# Computed transverse speed of sound, lattice parameter a, longitudinal speed of sound and Grüneisen parameter of selected crystals of space group Pm-3m that contain phosphorus

This table reports calculated transverse speed of sound, lattice parameter a, longitudinal speed of sound and Grüneisen parameter for 11 crystals of space group Pm-3m that contain phosphorus. The calculations used PET-OMAD-S in UPET 0.3.1.

```json
[
  {"crystal": "Sc4Sb3P", "transverse speed of sound (km/s)": 2.75, "a (Å)": 5.6845, "longitudinal speed of sound (km/s)": 4.90, "Grüneisen parameter at 300 K": 2.106},
  {"crystal": "Y4SbP3", "transverse speed of sound (km/s)": 3.19, "a (Å)": 5.7522, "longitudinal speed of sound (km/s)": 5.62, "Grüneisen parameter at 300 K": 1.345},
  {"crystal": "Sc4AsP3", "transverse speed of sound (km/s)": 3.80, "a (Å)": 5.2910, "longitudinal speed of sound (km/s)": 6.40, "Grüneisen parameter at 300 K": 1.619},
  {"crystal": "La4PS3", "transverse speed of sound (km/s)": 2.33, "a (Å)": 5.8571, "longitudinal speed of sound (km/s)": 4.90, "Grüneisen parameter at 300 K": 2.325},
  {"crystal": "Sc4As3P", "transverse speed of sound (km/s)": 3.35, "a (Å)": 5.3744, "longitudinal speed of sound (km/s)": 5.91, "Grüneisen parameter at 300 K": 1.354},
  {"crystal": "La4P3Te", "transverse speed of sound (km/s)": 1.89, "a (Å)": 6.1087, "longitudinal speed of sound (km/s)": 4.33, "Grüneisen parameter at 300 K": 1.633},
  {"crystal": "La4AsP3", "transverse speed of sound (km/s)": 1.80, "a (Å)": 6.0385, "longitudinal speed of sound (km/s)": 3.93, "Grüneisen parameter at 300 K": 1.755},
  {"crystal": "Y4As3P", "transverse speed of sound (km/s)": 3.02, "a (Å)": 5.7172, "longitudinal speed of sound (km/s)": 5.26, "Grüneisen parameter at 300 K": 1.045},
  {"crystal": "La4SbP3", "transverse speed of sound (km/s)": 1.77, "a (Å)": 6.1295, "longitudinal speed of sound (km/s)": 4.22, "Grüneisen parameter at 300 K": 1.860},
  {"crystal": "La4P3Se", "transverse speed of sound (km/s)": 1.94, "a (Å)": 6.0032, "longitudinal speed of sound (km/s)": 4.05, "Grüneisen parameter at 300 K": 2.422},
  {"crystal": "La4As3P", "transverse speed of sound (km/s)": 1.71, "a (Å)": 6.1093, "longitudinal speed of sound (km/s)": 4.25, "Grüneisen parameter at 300 K": 0.940}
]
```

A higher transverse speed of sound generally goes with a smaller lattice parameter a in this set. Y4SbP3 and Sc4Sb3P depart from this tendency. Y4SbP3 has the higher transverse speed of sound (3.19 km/s against 2.75 km/s), yet its lattice parameter a (5.7522 Å) is larger than that of Sc4Sb3P (5.6845 Å). La4SbP3 has the largest lattice parameter a in the table (6.1295 Å), and Sc4AsP3 the smallest lattice parameter a (5.2910 Å). Separating the 3 crystals that contain scandium from the others gives mean lattice parameter a values of 5.4500 Å and 5.9645 Å, respectively. Along Sc4As3P 5.3744 Å, Y4As3P 5.7172 Å, La4As3P 6.1093 Å, where one element descends its group in the periodic table, every step raises the lattice parameter a.